Table of band gap, mean nearest-neighbour distance, ionisation energy and surface energy for films that contain tin

The following table covers 10 films that contain tin. Their band gap, mean nearest-neighbour distance, ionisation energy and surface energy are not measured values but results of r2SCAN+rVV10 calculations that I carried out with the unnamed plane-wave code.

| crystal | crystal structure | film | band gap (eV) | mean nearest-neighbour distance (Å) | ionisation energy (eV) | surface energy (J/m²) |
|---|---|---|---|---|---|---|
| BeCdSn2P4(100) | I-4 | 14.2 Å | 0.17 | 2.313 | 4.90 | 1.167 |
| Ba4CdHgSn2(10-10) | R-3m | 3.5 Å | 0.24 | 3.358 | 2.59 | 0.610 |
| HfSnO4(010) | Cmmm | 10.4 Å | 2.01 | 2.015 | 7.29 | 1.687 |
| SnPb2Se3(11-20) | P-3m1 | 8.5 Å | 1.03 | 2.802 | 4.51 | 0.400 |
| SnPbSeS(11-20) | R3m | 8.5 Å | 1.19 | 2.686 | 4.59 | 0.328 |
| Ca2SnO4(100) | Pbam | 11.5 Å | 2.12 | 2.125 | 5.82 | 1.933 |
| ZnSnAsP(010) | Cc | 4.1 Å | 1.18 | 2.384 | 5.41 | 0.725 |
| Sn3PbO8(010) | Cmmm | 10.4 Å | 0.63 | 2.034 | 7.47 | 1.377 |
| CaSnO3(11-20) | R-3 | 5.5 Å | 2.79 | 2.052 | 6.30 | 1.421 |
| SnPb2Te2Se(10-10) | P-3m1 | 7.8 Å | 0.81 | 2.942 | 4.96 | 0.453 |

As a tendency, the surface energy and the mean nearest-neighbour distance run in opposite directions: the crystals whose surface energy is higher mostly have a mean nearest-neighbour distance that is smaller. Ba4CdHgSn2(10-10) does not fit this tendency: its surface energy is higher than that of SnPbSeS(11-20) (0.610 J/m² against 0.328 J/m²), yet its mean nearest-neighbour distance is larger (3.358 Å against 2.686 Å). Averaged over the 4 crystals that contain oxygen, the surface energy is 1.605 J/m². For the rest of the table, the mean is 0.614 J/m². The surface energy ranges from 0.328 J/m² for SnPbSeS(11-20) to 1.933 J/m² for Ca2SnO4(100).